For 8 point defects in crystals that contain lead we calculated the distance to the site's neighbours and change in volume per atom with SevenNet-0 in SevenNet. The values are set out in the following table.

\begin{tabular}{lrrrr}
\hline
crystal & crystal structure & defect & mean distance to neighbours (Å) & change in volume (\%) \\
\hline
Pb4Te2SeS & Fmmm & 12.5\% Cl & 3.30 & 0.6 \\
Pb2BrClF2 & P4mm & S-doped, cell of 24 atoms & 3.14 & 0.3 \\
MgPbSeS & R3m & 14.3\% Cl & 3.05 & 0.2 \\
Sn4PbTe5 & I4/mmm & 25\% Sb & 3.19 & -0.2 \\
PbTiO3 & Cmm2 & 16.7\% In, +1\% biaxial strain in the (110) plane & 2.30 & -0.3 \\
Pb4SeS3 & I4/mmm & As-doped, cell of 32 atoms & 3.00 & -0.3 \\
PbF2 & Immm & 25\% O, +1.6\% biaxial strain in the (110) plane & 2.52 & -4.0 \\
PbSe2 & I4/mcm & 25\% V & 2.76 & -10.0 \\
\hline
\end{tabular}

At the top of the range for distance to the site's neighbours is Pb4Te2SeS with 12.5% Cl, with 3.30 Å. At the bottom is PbTiO3 with 16.7% In, with 2.30 Å. There is a general tendency for the change in volume per atom to be larger where the distance to the site's neighbours is larger.

PbSe2 with 25% V and PbTiO3 with 16.7% In are an exception: the distance to the site's neighbours of PbSe2 with 25% V is larger (2.76 Å against 2.30 Å), but its change in volume per atom of -10.0 % is smaller than that of PbTiO3 with 16.7% In (-0.3 %). The 3 crystals that contain sulfur have a mean distance to the site's neighbours of 3.12 Å, against 2.78 Å for the remainder.